Results for crystals of space group C2/c that contain sulfur: volume per atom and band gap

Calculations with PBEsol in VASP were made for 18 crystals of space group C2/c that contain sulfur, and the volume per atom and band gap obtained from them are listed below.

\begin{tabular}{lrr}
\hline
crystal & volume per atom (Å³) & band gap (eV) \\
\hline
BaC2S2N2 & 20.987 & 3.826 \\
SrC2S2N2 & 18.569 & 3.686 \\
Na3BSeS2 & 21.511 & 2.296 \\
Mg2SeS & 18.773 & 2.122 \\
BaS2 & 28.241 & 1.488 \\
Li2CS3 & 19.074 & 1.450 \\
KSbS2 & 28.668 & 1.333 \\
K2Bi4S7 & 28.155 & 1.149 \\
K2Sb4S7 & 26.493 & 1.111 \\
HfPt2SnS8 & 20.992 & 0.784 \\
Pb2TeS5 & 24.753 & 0.435 \\
InAuS3 & 21.466 & 0.415 \\
LaNbS4 & 22.594 & 0.315 \\
SbS2 & 23.164 & 0.280 \\
LiSbS2 & 19.687 & 0.000 \\
NaNiS2 & 17.917 & 0.000 \\
AgS & 19.023 & 0.000 \\
CuS & 15.660 & 0.000 \\
\hline
\end{tabular}

Among the crystals of the table, KSbS2 had the largest volume per atom, at 28.668 Å³, and CuS the smallest, at 15.660 Å³. No clear relation between the volume per atom and the band gap appeared in this table.